The Poisson's ratio, Debye temperature and lattice thermal conductivity at 300 K of 8 crystals of space group P3m1 follow, all computed in the unnamed plane-wave code with PBEsol.

```
crystal       Poisson's ratio  elastic Debye temperature (K)  lattice thermal conductivity at 300 K (W/(m K))
Si11Ge                 0.2285                         584.16                                               56
Al5GaN6                0.2549                         837.77                                              131
Si5Sn                  0.2562                         443.74                                               38
Ga5InAs6               0.2569                         304.41                                               16
Al2Ga4Sb3As3           0.2609                         293.09                                               20
Al6SbAs3P2             0.2777                         386.06                                               24
AlGaBiAs               0.2921                         229.99                                                5
Zn2Cd2TeS3             0.3480                         229.88                                                2
```

Of all entries, Zn2Cd2TeS3 shows the lowest lattice thermal conductivity at 300 K, 2 W/(m K), and Al5GaN6 the highest lattice thermal conductivity at 300 K, 131 W/(m K). Sorting by Debye temperature roughly sorts by lattice thermal conductivity at 300 K too: the higher the Debye temperature, the higher the lattice thermal conductivity at 300 K, on the whole. Compare Ga5InAs6 with Al2Ga4Sb3As3: the Debye temperature of Ga5InAs6 is higher at 304.41 K (against 293.09 K), but its lattice thermal conductivity at 300 K of 16 W/(m K) is lower than the 20 W/(m K) of Al2Ga4Sb3As3. Of the crystals listed, 4 contain arsenic. Their mean lattice thermal conductivity at 300 K is 16 W/(m K), that of the others 57 W/(m K).